### Table of formation energy, density of states near the Fermi level and band gap for crystals that contain selenium

Using Quantum ESPRESSO 7.5 with PBEsol, formation energy, density of states near the Fermi level and band gap were computed for 12 crystals that contain selenium, and these values make up the table below.

| crystal | structure | formation energy (eV/atom) | DOS within 0.2 eV of the Fermi level (states/eV per atom) | band gap (eV) |
|---|---|---|---|---|
| ZrTiSe4 | P-4m2 | -0.93 | 0.1 | 0.000 |
| HfTiSe4 | Cmmm | -1.07 | 0.1 | 0.000 |
| Cd2SeO | R-3m | -0.62 | 0.2 | 0.000 |
| AlAuSe2 | R3m | -0.32 | 0.2 | 0.000 |
| InSbTe2Se | C2 | -0.13 | 0.2 | 0.000 |
| ZrZnSeO2 | P4/mmm | -1.66 | 0.3 | 0.000 |
| GeSb2Se4 | R-3m | -0.07 | 0.3 | 0.000 |
| CsLaTi2Se6 | P-6m2 | -1.27 | 0.4 | 0.000 |
| LiBiSe3 | R-3c | -0.24 | 0.5 | 0.000 |
| Ta4SeS | P4mm | -0.56 | 0.5 | 0.000 |
| RuPbSeO3 | Amm2 | -0.65 | 0.6 | 0.000 |
| Fe2SeO | R-3m | -0.34 | 0.9 | 0.000 |

For this set, knowing density of states near the Fermi level tells us little about formation energy. Reading down the column, GeSb2Se4 has the highest formation energy, -0.07 eV/atom, and ZrZnSeO2 the lowest, -1.66 eV/atom.